## Computed minimum direct gap and effective electron mass of crystals that contain selenium

We calculated the minimum direct gap and effective electron mass of 13 crystals that contain selenium with optB88-vdW in CP2K 2026.2. The table gives the values. The geometries came from an earlier relaxation with PBEsol. The mean atomic mass in the table was not a result of the calculations but followed from the formula of each crystal.

\begin{tabular}{lrrrr}
\hline
crystal & structure & minimum direct gap (eV) & mean atomic mass (u) & electron mass (mₑ) \\
\hline
Mg2Zn3Se2S3 & R3m & 1.9 & 50 & 0.168 \\
Zn5SeS4 & R3m & 1.6 & 53 & 0.156 \\
Mg3Cd5SeS7 & P3m1 & 1.2 & 59 & 0.170 \\
La2SeO2 & P-3m1 & 2.8 & 78 & 0.684 \\
MgCd3Se3S & R3m & 0.9 & 79 & 0.104 \\
ZnCd4Se3S2 & Imm2 & 0.8 & 82 & 0.084 \\
ZrPbSeO2 & P4/mmm & 1.1 & 82 & 0.135 \\
Rb4ZrSe4 & P-43m & 2.6 & 83 & 0.445 \\
Hf4SeS7 & R3m & 0.5 & 85 & 0.284 \\
Zn4Te3Se & P-43m & 1.0 & 90 & 0.085 \\
Rb4HfSe4 & P-43m & 2.5 & 93 & 0.378 \\
Mg2Cd4Te3Se3 & P3m1 & 0.5 & 93 & 0.093 \\
Cd10Se9S & Cm & 0.6 & 93 & 0.057 \\
\hline
\end{tabular}

A mean minimum direct gap of 0.8 eV was found for the 5 crystals that contain cadmium, and one of 1.8 eV for all others. Across the table, the effective electron mass was generally larger for crystals whose minimum direct gap was larger. Comparing Zn4Te3Se with Hf4SeS7 went against the tendency: the minimum direct gap of Zn4Te3Se was larger (1.0 eV against 0.5 eV), yet its effective electron mass was smaller (0.085 mₑ against 0.284 mₑ).

We did not determine whether every crystal in the list can be made. Some of them exist only on paper, and calculations of this kind do not decide the question.